For 10 crystals that contain lithium, the band gaps were calculated with PBE+D3(BJ), using Quantum ESPRESSO 7.5, and the results are collected in the table. All calculations start from structures that were relaxed earlier with PBEsol. The mean atomic mass in the table is not a calculated result but follows directly from the formula.

| crystal | mean atomic mass (u) | band gap (eV) |
|---|---|---|
| Li4PCl (R-3m) | 16 | 0.785 |
| LiAl2Cu2 (P4/nmm) | 38 | 0.000 |
| LiBTeS (Pmm2) | 44 | 0.000 |
| Li3N (P6/mmm) | 9 | 1.096 |
| LiAu2 (Cmmm) | 134 | 0.000 |
| Li6In5Cd (P3m1) | 61 | 0.000 |
| LiInPI (R3m) | 70 | 0.710 |
| Li2CdAg3 (P-3m1) | 75 | 0.000 |
| CaLi2GeO4 (I-42m) | 24 | 4.364 |
| RbNaLi2O2 (Pmn2_1) | 26 | 1.701 |

As a rule, where the band gap is larger, the mean atomic mass is lower. Compare LiInPI with LiAl2Cu2: although LiInPI has the larger band gap, 0.710 eV as opposed to 0.000 eV, its mean atomic mass (70 u) is higher than that of LiAl2Cu2 (38 u).